Calculations with PET-OMat-S in UPET gave the change in volume per atom and substitution energy shown here. The set covers 6 germanium-doped crystals.

| crystal | crystal structure | defect | change in volume (%) | substitution energy (eV) |
|---|---|---|---|---|
| AlGaSbP | R3m | Ge-doped, cell of 28 atoms | 0.2 | 0.622 |
| LaAlO3 | Imma | Ge-doped, cell of 40 atoms | 0.4 | 4.622 |
| ScAlO3 | R3c | Ge-doped, cell of 40 atoms | 0.4 | 4.659 |
| GaInCu2O4 | P-3m1 | Ge-doped, cell of 32 atoms | 0.6 | 1.675 |
| RuWSi | P-62m | Ge-doped, cell of 27 atoms | 0.7 | 1.126 |
| Co3NiSi8 | Pmmm | Ge-doped, cell of 24 atoms | 1.3 | 0.646 |

No clear trend links the change in volume per atom to the substitution energy here. The 3 crystals that contain oxygen have a mean substitution energy of 3.652 eV. The rest average 0.798 eV. The substitution energy is highest for Ge-doped ScAlO3 and lowest for Ge-doped AlGaSbP. The two values are 4.659 eV and 0.622 eV. The defects are neutral. Their energies are for atoms exchanged with the pure elements.